Maximum zone-centre phonon frequency without LO shift, bulk modulus and volume per atom across crystals of three elements

Below are maximum zone-centre phonon frequency without LO shift, bulk modulus and volume per atom of 13 crystals of three elements, calculated with GFN1-xTB using tblite. Only the mean atomic mass is not a calculated value. It follows from the formula.

<table>
<tr><th>crystal</th><th>structure</th><th>max. phonon at Γ, no LO shift (cm⁻¹)</th><th>bulk modulus (GPa)</th><th>mean atomic mass (u)</th><th>volume per atom (Å³)</th></tr>
<tr><td>Ga5InAs6</td><td>R3</td><td>239</td><td>58.6</td><td>76.08</td><td>24.15</td></tr>
<tr><td>LiAg3I4</td><td>C2/m</td><td>248</td><td>51.4</td><td>104.77</td><td>28.10</td></tr>
<tr><td>Cu3BrCl2</td><td>Immm</td><td>222</td><td>78.4</td><td>56.91</td><td>17.75</td></tr>
<tr><td>In5AsP4</td><td>I-4</td><td>348</td><td>64.5</td><td>77.29</td><td>26.86</td></tr>
<tr><td>Be4CdTe5</td><td>I-4m2</td><td>635</td><td>75.6</td><td>78.65</td><td>23.65</td></tr>
<tr><td>In3AsP2</td><td>I-4m2</td><td>339</td><td>62.4</td><td>80.22</td><td>27.04</td></tr>
<tr><td>Si5PbN8</td><td>F-43m</td><td>833</td><td>200.7</td><td>32.83</td><td>9.92</td></tr>
<tr><td>Ga5AsP4</td><td>Imm2</td><td>338</td><td>66.5</td><td>54.74</td><td>22.76</td></tr>
<tr><td>In2AsP</td><td>F-43m</td><td>327</td><td>59.7</td><td>83.88</td><td>27.24</td></tr>
<tr><td>Si3Ge3Sn2</td><td>Pm</td><td>407</td><td>74.3</td><td>67.45</td><td>25.08</td></tr>
<tr><td>Si4Ge7Sn</td><td>Cm</td><td>420</td><td>72.3</td><td>61.62</td><td>24.07</td></tr>
<tr><td>Al6AsP5</td><td>C222</td><td>404</td><td>69.6</td><td>32.64</td><td>21.44</td></tr>
<tr><td>Al3As2P</td><td>P6_3mc</td><td>429</td><td>68.3</td><td>43.63</td><td>21.50</td></tr>
</table>

Crystals with a higher bulk modulus mostly have a smaller volume per atom. Si3Ge3Sn2 breaks the pattern relative to Ga5AsP4, with a higher bulk modulus (74.3 GPa vs 66.5 GPa) but a larger volume per atom (25.08 Å³ vs 22.76 Å³).

Be4CdTe5 and Al6AsP5 also break the trend: Be4CdTe5 has the higher bulk modulus (75.6 GPa against 69.6 GPa), yet its volume per atom is larger (23.65 Å³ against 21.44 Å³). Si5PbN8 has the highest bulk modulus (200.7 GPa), LiAg3I4 the lowest (51.4 GPa).